Here are 14 crystals of space group R3m with their volume per atom and density, all calculated with PBEsol in VASP.

| crystal | volume per atom (Å³) | density (g/cm³) |
|---|---|---|
| Si7C | 17.54 | 2.47 |
| Ca3SbPO8 | 13.02 | 3.93 |
| Al3Ga2SbAs4 | 24.06 | 4.43 |
| SiGe3 | 21.98 | 4.65 |
| CoNi2RuSi8 | 13.27 | 5.24 |
| Ga7Sb2As4P | 23.94 | 5.26 |
| AlIn4Sb3As2 | 30.91 | 5.38 |
| AlB4Sb5 | 19.81 | 5.69 |
| Ga2Sb5N7 | 17.55 | 5.72 |
| CeO | 19.67 | 6.59 |
| InTe3 | 29.59 | 6.98 |
| Hf2Nb2VC5 | 11.01 | 9.86 |
| Ta2Co9Mo | 11.36 | 12.03 |
| Nb2W2Mo3 | 16.44 | 12.14 |

Between the density and the volume per atom, this table shows no clear relation. I use density equals mean atomic mass over volume per atom, with the mass in u, the volume in Å³ and a factor of 1.6605 to reach g/cm³. Of all the crystals here, Nb2W2Mo3 comes out with the highest density (12.14 g/cm³), while Si7C has the lowest (2.47 g/cm³).